### A table of minimum direct gaps for crystals of two elements

Here we summarize HSE06 calculations in PySCF of the minimum direct gaps for 15 crystals of two elements. The structures used here come from an earlier relaxation with rev-vdW-DF2. Only the mean atomic mass is not a calculated result. It is obtained from the chemical formula.

```
crystal,structure,mean atomic mass (u),minimum direct gap (eV)
GeTe,rock salt,100.1,0.51
BAs,P-6m2,42.9,1.04
SnSe,Pnma,98.8,1.15
BP,P-6m2,20.9,1.21
PbSe,Cmcm,143.1,1.27
SnS,Pnma,75.4,1.42
WTe2,R3m,146.3,1.60
GaN,P-6m2,41.9,2.72
GaN,P6_3/mmc,41.9,2.73
PbBr2,Cmce,122.3,3.30
BP,wurtzite,20.9,3.67
AlN,P6_3/mmc,20.5,3.90
BN,P6_3/mmc,12.4,4.81
BN,P-6m2,12.4,5.79
BN,zinc blende,12.4,10.47
```

In this table, BN (zinc blende) has the largest minimum direct gap, at 10.47 eV, and GeTe the smallest, at 0.51 eV. Crystals with a higher mean atomic mass mostly have a smaller minimum direct gap, though the trend is not strict. One exception is PbBr2, with a mean atomic mass of 122.3 u and a minimum direct gap of 3.30 eV, compared with BP (P-6m2), with a mean atomic mass of 20.9 u and a minimum direct gap of 1.21 eV. Its mean atomic mass is higher, but its minimum direct gap is larger. Along BN (P-6m2) 5.79 eV, BP (P-6m2) 1.21 eV, BAs 1.04 eV, where one element moves down its group and the rest stays the same, the minimum direct gap goes down at every step. If we split the table, the 6 crystals that contain nitrogen come to a mean minimum direct gap of 5.07 eV, compared with 1.69 eV for the remaining ones.